For 6 aluminium vacancies in crystals that contain sulfur, we calculated the defect formation energy, maximum shift of a host atom and outward shift of the neighbours with MACE-MPA-0+D3(BJ) as implemented in MACE 0.3.16.

```
crystal     crystal structure                                                defect  defect formation energy (eV)  max. shift of a host atom (Å)  mean outward shift of neighbours (Å)
Al6Se5S                    Cm            Al vacancy (site 6 of 6), cell of 35 atoms                          1.87                           1.15                                 -0.66
Al2SeS                    R3m  Al vacancy (next to 1 Al and 3 Se), cell of 27 atoms                          1.83                           1.16                                 -0.68
MgAl2Se2S2             I4_1md                          Al vacancy, cell of 27 atoms                          5.02                           0.13                                  0.01
AlPS4                    P222            Al vacancy (site 1 of 2), cell of 23 atoms                          3.98                           1.16                                 -0.09
AlGaCu2S4                 I-4                          Al vacancy, cell of 31 atoms                          3.89                           0.14                                 -0.12
Al4Se3S                  P3m1            Al vacancy (site 1 of 4), cell of 31 atoms                          2.39                           1.25                                 -0.67
```

Of all crystals listed, the Al vacancy in MgAl2Se2S2 has the largest outward shift of the neighbours (0.01 Å), while the Al vacancy in Al2SeS has the smallest outward shift of the neighbours (-0.68 Å). The defect formation energy mostly increases with the outward shift of the neighbours, so a larger outward shift of the neighbours usually means a higher defect formation energy. A departure from this pattern appears for the Al vacancy in Al6Se5S and the Al vacancy in Al4Se3S. The outward shift of the neighbours is larger for the Al vacancy in Al6Se5S (-0.66 Å) than for the Al vacancy in Al4Se3S (-0.67 Å), yet the defect formation energy is lower for the Al vacancy in Al6Se5S (1.87 eV) than for the Al vacancy in Al4Se3S (2.39 eV). Only neutral defects are treated. The energies assume that atoms are exchanged with the pure elements.